**Point defects in crystals that contain selenium: maximum gap near the Fermi level, outward shift of the neighbours and maximum shift of a host atom**

Here we have 14 point defects in crystals that contain selenium, and for each one the maximum gap near the Fermi level, outward shift of the neighbours and maximum shift of a host atom were calculated with PBE+D3(BJ), using GPAW.

```
crystal	crystal structure	defect	max. gap near the Fermi level (eV)	mean outward shift of neighbours (Å)	max. shift of a host atom (Å)
Ga2SeS	P-6m2	Ga vacancy (next to 1 Ga and 3 Se), cell of 31 atoms	0.78	-0.55	1.2
Ga3Se2S	Cm	S vacancy (site 1 of 2), cell of 35 atoms	0.38	-0.24	0.4
Ga2In2TeSe3	P3m1	Te vacancy, cell of 31 atoms	0.38	-0.35	0.4
Ga2In2Se3S	P3m1	Se vacancy (site 2 of 3), cell of 31 atoms	0.35	-0.12	0.4
Ga4Se3S	P3m1	Se vacancy (site 3 of 3), cell of 31 atoms	0.36	-0.22	0.2
Ga4TeSe3	P3m1	Se vacancy (site 3 of 3), cell of 31 atoms	0.23	-0.20	0.2
GaInSeS	P-6m2	Ga-on-In antisite, cell of 32 atoms	0.70	-0.14	0.2
W4TeSe7	P3m1	Se vacancy (site 5 of 7), cell of 35 atoms	0.55	-0.12	0.1
W3MoSe6S2	P3m1	Se vacancy (site 3 of 6), cell of 35 atoms	0.42	-0.08	0.1
Mo4Se7S	Pm	Se vacancy (site 2 of 7), cell of 23 atoms	0.28	-0.05	0.1
W2Se3S	P-3m1	Se vacancy (site 3 of 3), cell of 35 atoms	0.42	-0.06	0.1
Ga2TeSe	P3m1	Se-on-Te antisite (site 1 of 2), cell of 32 atoms	0.32	-0.06	0.1
W3MoSeS7	P3m1	Se vacancy, cell of 47 atoms	0.48	-0.05	0.1
HfSeS	P2/m	S-on-Se antisite, cell of 24 atoms	0.47	-0.02	0.0
```

On the whole, the larger the maximum shift of a host atom, the smaller the outward shift of the neighbours, as a rule rather than without fail. An exception is the Se vacancy in Ga2In2Se3S: its maximum shift of a host atom is larger than that of the Se vacancy in Ga4Se3S (0.4 Å against 0.2 Å), yet its outward shift of the neighbours is larger (-0.12 Å against -0.22 Å). The mean outward shift of the neighbours is -0.24 Å for the 8 crystals that contain gallium and -0.06 Å for all the rest.